# Comparing crystals of two elements by minimum direct gaps

Here the calculated minimum direct gaps are shown for 16 crystals of two elements. The values come from PBEsol calculations carried out in CP2K. The crystal structures used here were relaxed beforehand with PBE. The mean atomic mass is taken from the formula of each crystal and does not come from the calculations.

\begin{tabular}{lrrr}
\hline
crystal & structure & mean atomic mass (u) & minimum direct gap (eV) \\
\hline
SiO2 & Cc & 20.0 & 6.840 \\
SiO2 & P2\_1 & 20.0 & 5.383 \\
HfO2 & P3\_121 & 70.2 & 4.555 \\
SrBr2 & Pnma & 82.5 & 4.070 \\
Lu2O3 & R-3c & 79.6 & 3.956 \\
Sc2O3 & Ia-3 & 27.6 & 3.801 \\
Lu2O3 & P-3m1 & 79.6 & 3.720 \\
TiO2 & P3\_121 & 26.6 & 3.363 \\
SiC & P6\_3mc & 20.0 & 2.916 \\
TiO2 & C2/m & 26.6 & 2.880 \\
WO3 & P2\_1/c & 58.0 & 1.070 \\
GeO2 & rutile & 34.9 & 0.964 \\
NbN & I4\_1md & 53.5 & 0.644 \\
CrSi2 & P6\_422 & 36.1 & 0.504 \\
Cr2S3 & R-3 & 40.0 & 0.473 \\
TeSe & C2 & 103.3 & 0.464 \\
\hline
\end{tabular}

For these crystals, the mean atomic mass does not follow the minimum direct gap in any clear way. Compare Cr2S3 and TeSe: the minimum direct gap is nearly equal (0.473 eV and 0.464 eV), yet the mean atomic mass differs clearly (40.0 u and 103.3 u). The largest minimum direct gap in the table belongs to SiO2 (Cc) (6.840 eV), and the smallest to TeSe (0.464 eV). The 10 crystals that contain oxygen have a mean minimum direct gap of 3.653 eV, against 1.512 eV for the rest.